**Ionisation energy, surface energy, electron affinity and band gap of films with (001) faces**

This table covers 16 films with (001) faces. Their ionisation energy, surface energy, electron affinity and band gap were calculated with r2SCAN using GPAW.

```
crystal       crystal structure    film  ionisation energy (eV)  surface energy (J/m²)  electron affinity (eV)  band gap (eV)
BaO2(001)                I4/mmm   3.4 Å                   4.392                   0.36                    1.33          3.064
RuTe2(001)                 Pa-3   9.6 Å                   4.924                   0.88                    4.29          0.638
KSbS2(001)                 C2/c   5.8 Å                   5.016                   0.15                    3.31          1.705
GaAs(001)                  Pa-3  10.4 Å                   5.062                   0.55                    4.13          0.934
RuSe2(001)                 Pa-3  12.0 Å                   5.161                   1.03                    4.40          0.761
CaC2(001)                I4/mmm   6.3 Å                   6.151                   0.70                    3.62          2.530
SnS2(001)                 Fd-3m  10.5 Å                   6.210                   0.39                    4.99          1.223
MgTi2O5(001)               Cmcm  15.0 Å                   6.340                   1.38                    3.64          2.696
BaBr2(001)                 Pnma  14.8 Å                   6.593                   0.25                    1.59          5.005
PbF2(001)                  Pnma   3.8 Å                   6.925                   0.22                    1.93          4.994
ZrO2(001)                P2_1/c   7.8 Å                   7.425                   1.47                    3.14          4.288
SiGeO4(001)              P2_1/c   9.4 Å                   7.461                   1.90                    4.10          3.363
YNbO4(001)                 P2/c  10.5 Å                   7.493                   1.05                    3.55          3.942
GeO2(001)              P4_12_12   7.2 Å                   8.339                   1.72                    5.52          2.816
Ta2O5(001)                 C2/c  13.4 Å                   8.747                   1.78                    5.49          3.259
NaBF4(001)                 Cmcm   3.4 Å                   9.568                   0.19                    1.06          8.506
```

A larger band gap goes, on the whole, with a higher ionisation energy. Compared with SnS2(001), BaO2(001) has a larger band gap, 3.064 eV against 1.223 eV. Even so, its ionisation energy of 4.392 eV is lower than that of SnS2(001), 6.210 eV. The band gap ranges from 0.638 eV for RuTe2(001) to 8.506 eV for NaBF4(001).